### Table of effective hole mass and minimum direct gap for crystals that contain chlorine

Calculations with PBE+D3 in VASP 6.6.1 give the effective hole mass and minimum direct gap of 6 crystals that contain chlorine. The table collects the results. The crystal structures had been relaxed beforehand with PBEsol. Unlike the other columns, the mean atomic mass requires no calculation. The formula determines it.

| crystal | structure | hole mass (mₑ) | mean atomic mass (u) | minimum direct gap (eV) |
|---|---|---|---|---|
| K2Na3Cl5 | I4/mmm | 2.183 | 32.44 | 4.97 |
| Rb4HCl3 | P4/mmm | 1.931 | 56.15 | 3.60 |
| Sr3SbCl3 | Pm-3m | 0.330 | 70.14 | 1.56 |
| Sr3AsCl3 | Pm-3m | 0.366 | 63.45 | 1.55 |
| Sr3PCl3 | Pm-3m | 0.405 | 57.17 | 1.55 |
| Sr3NCl3 | Pm-3m | 0.540 | 54.75 | 1.15 |

The effective hole mass spans a range from 0.330 mₑ for Sr3SbCl3 to 2.183 mₑ for K2Na3Cl5. On the whole, the mean atomic mass is lower where the effective hole mass is larger. This is a tendency, not a law. Compare Rb4HCl3 and Sr3NCl3. The effective hole mass of Rb4HCl3 is larger, at 1.931 mₑ against 0.540 mₑ. Yet its mean atomic mass is higher: 56.15 u against 54.75 u.